# Formation energy, minimum optical phonon frequency, shear modulus and bulk modulus of crystals that contain silver

The data set covers 15 crystals that contain silver. For each of them it gives the formation energy, minimum optical phonon frequency, shear modulus and bulk modulus, calculated with SevenNet-l3i5 using SevenNet 0.13.0.

| crystal | structure | formation energy (eV/atom) | min. optical phonon at Γ (cm⁻¹) | shear modulus (GPa) | bulk modulus (GPa) |
|---|---|---|---|---|---|
| TaNbAg2O6 | Fm-3m | −1.8541 | −132.33 | 78.09 | 200.98 |
| AgIrW2 | Pmm2 | 0.2954 | 62.34 | 62.60 | 277.74 |
| AgRe4 | I4/mmm | 0.2451 | 53.54 | 61.71 | 277.92 |
| AlAgSb4O12 | P2/m | −1.3698 | 13.38 | 45.17 | 125.38 |
| NiCu4Ag | Pm | 0.0830 | 49.63 | 35.74 | 134.21 |
| Al5Cu2Ag2Rh | Cm | −0.2932 | 65.95 | 31.80 | 109.08 |
| YAgO2 | R-3m | −2.2681 | 86.40 | 28.63 | 105.55 |
| Ni3Ag2AuSn2 | Pmm2 | −0.0602 | 59.41 | 22.33 | 126.94 |
| NiAg2Sn | Pmn2_1 | 0.0063 | 60.01 | 19.48 | 104.38 |
| CuAgAs2S2 | Pmn2_1 | −0.1219 | 27.38 | 16.33 | 53.25 |
| Cu3Ag3Sn2 | Pmm2 | 0.0521 | 38.83 | 16.13 | 90.34 |
| CoAgAs2 | P-3m1 | −0.1149 | 67.38 | 16.07 | 98.72 |
| CoAgSb4 | P2_1/c | −0.0645 | 34.80 | 16.06 | 71.53 |
| AlCo2Ag2Bi | P3m1 | 0.0299 | 48.61 | 13.67 | 72.63 |
| InAg3Au | R3m | 0.0194 | 23.03 | 7.63 | 77.18 |

No clear connection between bulk modulus and minimum optical phonon frequency can be seen in these data. The highest minimum optical phonon frequency in the table belongs to YAgO2, at 86.40 cm⁻¹, and the lowest to TaNbAg2O6, at −132.33 cm⁻¹.

Phonon frequencies below zero in this table are imaginary frequencies written with a minus sign. They show that the structure is not stable in this form.